### Computed change in volume per atom and distance to the site's neighbours of point defects in crystals that contain aluminium

The table lists 10 point defects in crystals that contain aluminium with their change in volume per atom and distance to the site's neighbours, calculated with PET-OMat-S in UPET 0.3.1.

| crystal | crystal structure | defect | change in volume (%) | mean distance to neighbours (Å) |
|---|---|---|---|---|
| KAlSiO4 | P6_3 | In-doped, cell of 42 atoms | 4.903 | 2.0313 |
| Al2Fe | I4/mmm | 11.1% Ag | 3.446 | 2.5975 |
| ZnAl | WC type | In-doped, cell of 36 atoms | 1.846 | 2.9285 |
| Al5Ga3N8 | Pm | Mg-doped, cell of 32 atoms | 1.688 | 2.0627 |
| YAlO3 | Pnma | Ga-doped, cell of 40 atoms | 1.174 | 1.9941 |
| Al4GaSb2As3 | R3m | Mg-doped, cell of 30 atoms | 0.914 | 2.6764 |
| AlNi | P3m1 | 8.33% Fe | 0.550 | 2.6243 |
| AlGaO3 | C2/m | 25% Si | 0.335 | 1.6740 |
| MnAl | P4/mmm | 25% Ga | −0.153 | 2.6614 |
| Al2Cu | CdI2 type | 12.5% Zn | −0.879 | 2.7632 |

Sorting the crystals by change in volume per atom gives no clear pattern in their distance to the site's neighbours. Among these crystals, Al2Cu with 12.5% Zn has the smallest change in volume per atom, −0.879 %, while that of In-doped KAlSiO4 is largest, 4.903 %.